## Crystals of space group P-3m1 compared by minimum optical phonon frequency, elastic constant C11, mean nearest-neighbour distance and elastic constant C44

For 11 crystals of space group P-3m1, the minimum optical phonon frequency, elastic constant C11, mean nearest-neighbour distance and elastic constant C44 were computed at the PET-OMAD-S level with UPET 0.3.1. The table gives the results.

```
crystal    min. optical phonon at Γ (cm⁻¹)  C11 (GPa)  mean nearest-neighbour distance (Å)  C44 (GPa)
Mg3P2                                155.5     113.38                                 2.58       31.5
Hf2TiN3                              109.3     428.28                                 2.19      195.3
CaBe2As2                              92.8     152.71                                 2.43       37.0
ZnGa2Pt                               84.0      74.35                                 2.54       20.1
Ta3SiB2                               82.6     296.17                                 2.31       82.5
Ta5VC6                                71.5     509.88                                 2.19      213.2
K2PtC2                                50.9      41.26                                 2.09        6.0
Na2HgCl3                              44.6      42.67                                 2.84       10.6
SnPb2SeS2                             40.1      85.43                                 2.93       46.0
HgPb2Te3                              38.9      50.25                                 3.12        2.8
CaHg2Bi2                              31.5      64.76                                 3.00        0.6
```

The elastic constant C44 spans from 0.6 GPa for CaHg2Bi2 to 213.2 GPa for Ta5VC6. The table shows a tendency for the elastic constant C44 to rise along with the elastic constant C11. Compare CaHg2Bi2 and K2PtC2: the elastic constant C11 is 64.76 GPa for CaHg2Bi2 and 41.26 GPa for K2PtC2, while the elastic constant C44 is 0.6 GPa and 6.0 GPa. Against the tendency, the elastic constant C44 of CaHg2Bi2 is lower. Averaged over the 3 crystals that contain mercury, the elastic constant C44 is 4.7 GPa. The remaining crystals average 79.0 GPa.